# Screening crystals that contain oxygen by band gaps

The table below lists the band gaps of 18 crystals that contain oxygen, calculated with HSE06 in the unnamed code. The crystal structures used here had been relaxed beforehand with r2SCAN. Keep in mind that the mean atomic mass is taken from the formula and is not an output of the calculations.

| crystal | structure | band gap (eV) | mean atomic mass (u) |
|---|---|---|---|
| BaSrHfNbO6 | F-43m | 0.00 | 59.23 |
| SrLiO2 | P4/mmm | 0.00 | 31.64 |
| Li4Nb3Mn3Te2O16 | Cm | 1.72 | 35.09 |
| In2O3 | Ia-3 | 2.60 | 55.53 |
| KNbO3 | P4mm | 2.90 | 36.00 |
| Ba2SrTi3O9 | P-3m1 | 3.25 | 43.32 |
| ZrSnPb2O6 | Fm-3m | 3.66 | 72.03 |
| Ba2ZrTiO6 | P4/mmm | 3.75 | 50.97 |
| ScAlO3 | P4/mbm | 3.81 | 23.99 |
| Ba2SnO4 | I4/mmm | 4.37 | 65.34 |
| SrZr2PbO6 | P4/mmm | 4.39 | 57.33 |
| SrGa2Ge2O8 | P-3 | 4.90 | 38.49 |
| LaScAl2O6 | P-3m1 | 4.96 | 33.38 |
| NbInO4 | C2/m | 5.05 | 45.29 |
| LaYO3 | P-3m1 | 5.14 | 55.16 |
| La2ZnSiO6 | R-3 | 5.72 | 46.73 |
| CaLa2SiO6 | R-3 | 6.03 | 44.20 |
| MgSc2GeO6 | P2_1/c | 6.31 | 28.28 |

With almost equal mean atomic mass, 55.53 u for In2O3 and 55.16 u for LaYO3, the two crystals still differ clearly in band gap: 2.60 eV and 5.14 eV. No clear relation between mean atomic mass and band gap shows up in this table. Averaged over the 4 crystals that contain lanthanum, the band gap is 5.46 eV. For the remaining crystals the mean is 3.34 eV.